Below, 10 crystals that contain selenium are compared by their density, maximum zone-centre phonon frequency without LO shift, formation energy and effective hole mass. Every entry is a calculated result, obtained with PBEsol+D3 in SIESTA. Not all of these crystals are necessarily possible to make. Calculations of this kind cannot show this, and some crystals exist only on paper.

| crystal | structure | density (g/cm³) | max. phonon at Γ, no LO shift (cm⁻¹) | formation energy (eV/atom) | hole mass (mₑ) |
|---|---|---|---|---|---|
| In2SeS | R3m | 5.2 | 272.3 | -0.5794 | 0.14 |
| In2SeS | P6_3mc | 5.3 | 281.7 | -0.5928 | 0.17 |
| Cd5TeSe2S2 | I-4m2 | 5.7 | 298.3 | -0.5187 | 0.21 |
| LaAlSe3 | R-3c | 5.7 | 321.8 | -1.3927 | 0.31 |
| Mg4TeSe3 | P-43m | 3.5 | 333.3 | -1.1135 | 0.47 |
| Mg2AlCuSe4 | I-42m | 4.0 | 361.5 | -0.8772 | 0.63 |
| MgCd3Se2S2 | P3m1 | 4.8 | 367.0 | -0.8073 | 0.32 |
| Al4Se3S | P3m1 | 3.3 | 483.3 | -0.7705 | 0.41 |
| Al2SeS | R3m | 3.0 | 489.0 | -0.8198 | 0.46 |
| Al2SeS | P6_3mc | 3.0 | 490.9 | -0.8202 | 0.45 |

The maximum zone-centre phonon frequency without LO shift ranges from 272.3 cm⁻¹ for In2SeS (R3m) to 490.9 cm⁻¹ for Al2SeS (P6_3mc). Where the maximum zone-centre phonon frequency without LO shift is higher, the density is mostly lower. The tendency does not hold for LaAlSe3 and In2SeS (R3m). Of the two, LaAlSe3 has the higher maximum zone-centre phonon frequency without LO shift, at 321.8 cm⁻¹ compared with 272.3 cm⁻¹. Its density, however, is higher: 5.7 g/cm³ compared with 5.2 g/cm³. MgCd3Se2S2 and Mg4TeSe3 form a second exception. MgCd3Se2S2 has the higher maximum zone-centre phonon frequency without LO shift of the two, at 367.0 cm⁻¹ against 333.3 cm⁻¹. Its density, however, is higher than that of Mg4TeSe3, at 4.8 g/cm³ against 3.5 g/cm³. Among the 5 entries that contain aluminium, the mean maximum zone-centre phonon frequency without LO shift is 429.3 cm⁻¹. Among the other entries, it is 310.5 cm⁻¹.